## Maximum atomic spin moments of crystals that contain manganese

The numbers in this table are calculated, not measured: maximum atomic spin moments for 16 crystals that contain manganese, from HSE06 runs in VASP 6.6.1. The structures used here were relaxed with PBEsol first. The mean atomic mass is not a calculated result. It follows directly from the formula.

```
crystal	structure	max. spin moment of an atom (μB)	mean atomic mass (u)
MnNi3F8	P2/m	4.6	32
LiMnPO4	Pnma	4.6	22
Mn5HgTe4Se2	P3m1	4.5	95
MgMnTeSe	Pmm2	4.5	71
MnFeF6	R-3	4.4	28
Mn2SnS4	Cmmm	4.4	51
CsMnSb	P4/nmm	4.3	103
MnAlPd2	I4/mmm	4.3	74
MnPtSb	half-Heusler	4.3	124
KMnSb	P4/nmm	4.3	72
MnPbAsF	P4/nmm	4.1	89
MnZn	CsCl type	4.0	60
MgMn2Co	F-43m	3.9	48
MnInO3	Cm	3.6	44
MnAlFe2	Heusler	3.2	48
MnSi	P2_13	1.2	42
```

There is no obvious pattern linking mean atomic mass to maximum atomic spin moment among these crystals.